### Films that contain platinum and their calculated density of states near the Fermi level, mean nearest-neighbour distance, surface energy and work function

The following values of density of states near the Fermi level, mean nearest-neighbour distance, surface energy and work function were obtained from LDA calculations in SIESTA for 8 films that contain platinum.

| crystal | crystal structure | film | DOS within 0.2 eV of the Fermi level (states/eV per atom) | mean nearest-neighbour distance (Å) | surface energy (J/m²) | work function (eV) |
|---|---|---|---|---|---|---|
| NiPtSi2(100) | Pmn2_1 | 7.0 Å | 0.408 | 2.29 | 2.1 | 4.9 |
| NiPtSiGe(110) | Pmc2_1 | 9.1 Å | 0.372 | 2.32 | 1.6 | 4.9 |
| NiPtGe2(010) | P2_1/m | 3.6 Å | 0.524 | 2.40 | 1.5 | 5.1 |
| NiPtTe2(11-20) | R3m | 5.8 Å | 0.761 | 2.49 | 0.9 | 5.0 |
| Al2PtRh(110) | P4/mmm | 4.4 Å | 0.504 | 2.54 | 1.9 | 5.0 |
| AlPt(110) | CsCl type | 17.3 Å | 0.356 | 2.59 | 1.4 | 4.8 |
| ZnCdPt2(110) | P4/mmm | 6.1 Å | 0.283 | 2.62 | 2.0 | 4.8 |
| Pt2Mo(001) | Immm | 16.5 Å | 0.764 | 2.68 | 3.1 | 5.4 |

In most cases, the crystals with a larger work function are also those with a higher density of states near the Fermi level. The tendency does not hold for every pair. For NiPtGe2(010), the work function is larger than for NiPtTe2(11-20) (5.1 eV and 5.0 eV), but the density of states near the Fermi level is lower (0.524 states/eV per atom and 0.761 states/eV per atom).